Computed minimum direct gaps for crystals of three elements

This table holds minimum direct gaps for 9 crystals of three elements. The calculations used B1WC as implemented in VASP. Geometries were taken from an earlier relaxation with HSE06. The mean atomic mass is not a calculated result. It follows from the formula.

```
crystal  structure  mean atomic mass (u)  minimum direct gap (eV)
GaBN2        P-4m2                    27                      4.8
CdSiO3         R-3                    38                      4.0
AlCuS2        R-3m                    39                      3.3
Na3VTe4      P-43m                    79                      2.2
Li3VTe4      P-43m                    73                      2.1
AgGaS2       I-42d                    60                      2.1
GaCuS2       I-42d                    49                      2.0
GaCuTe2      I-42d                    97                      1.2
GaAuS2       I-42d                    83                      0.9
```

In most cases, the crystal with the larger minimum direct gap has the lower mean atomic mass. The trend fails for Na3VTe4 and GaCuS2. Na3VTe4 has the larger minimum direct gap of the two, 2.2 eV against 2.0 eV. Still, its mean atomic mass is higher, at 79 u against 49 u. Across the table, the minimum direct gap ranges from 0.9 eV for GaAuS2 to 4.8 eV for GaBN2.